### Results for crystals that contain zirconium: density and mean nearest-neighbour distance

Using UPET at the PET-OMAD-S level, we calculated the density and mean nearest-neighbour distance of 11 crystals that contain zirconium. The values are listed below.

| crystal | density (g/cm³) | mean nearest-neighbour distance (Å) |
|---|---|---|
| Zr3Si3N8 (R3) | 4.801 | 1.811 |
| Zr2Al3C4 (P6_3/mmc) | 4.848 | 2.104 |
| SrZrO3 (Amm2) | 5.327 | 2.145 |
| Zr2SN2 (P6_3/mmc) | 5.666 | 2.255 |
| ZrMoP2 (Imm2) | 6.485 | 2.496 |
| Zr3C2 (R-3c) | 6.561 | 2.295 |
| Zr3NbC4 (R-3m) | 7.038 | 2.293 |
| Zr8CN7 (Fm-3m) | 7.325 | 2.278 |
| ZrHf2Se6 (P-3m1) | 7.542 | 2.786 |
| ZrSn2Pb3O9 (Pmm2) | 8.684 | 2.132 |
| ZrHf (P-6m2) | 10.140 | 3.109 |

There is a general tendency for the density to rise with the mean nearest-neighbour distance: a larger mean nearest-neighbour distance mostly goes with a higher density. ZrMoP2 and ZrSn2Pb3O9 go against this tendency. The mean nearest-neighbour distance is larger for ZrMoP2 (2.496 Å) than for ZrSn2Pb3O9 (2.132 Å), whereas the density of ZrMoP2, 6.485 g/cm³, is lower than that of ZrSn2Pb3O9, 8.684 g/cm³. Compare Zr2Al3C4 and ZrSn2Pb3O9. Their mean nearest-neighbour distances are close, 2.104 Å and 2.132 Å, yet their densities are not: 4.848 g/cm³ for Zr2Al3C4 against 8.684 g/cm³ for ZrSn2Pb3O9.